## Density and volume per atom of crystals of space group Amm2 that contain phosphorus

For 7 crystals of space group Amm2 that contain phosphorus, density and volume per atom were calculated with CHGNet 0.3.0, using the chgnet package. The results are collected below. The mean atomic masses were not computed but derived from the formulas.

| crystal | density (g/cm³) | volume per atom (Å³) | mean atomic mass (u) |
|---|---|---|---|
| GaIn3As2P2 | 4.93 | 26.3 | 78 |
| Al3InAs2P2 | 3.63 | 23.3 | 51 |
| Al2Ga2AsP3 | 3.50 | 21.4 | 45 |
| Al3InP4 | 3.03 | 21.9 | 40 |
| VIn2PO8 | 4.54 | 13.4 | 37 |
| TaVP2O10 | 3.92 | 13.7 | 32 |
| ScBP2 | 3.20 | 15.3 | 29 |

Crystals with higher mean atomic masses mostly have larger volumes per atom as well. VIn2PO8 and ScBP2 go against this. VIn2PO8 has the higher mean atomic mass (37 u against 29 u), yet its volume per atom, 13.4 Å³, is smaller than that of ScBP2, 15.3 Å³. GaIn3As2P2 has the largest volume per atom in the table (26.3 Å³), and VIn2PO8 has the smallest volume per atom (13.4 Å³).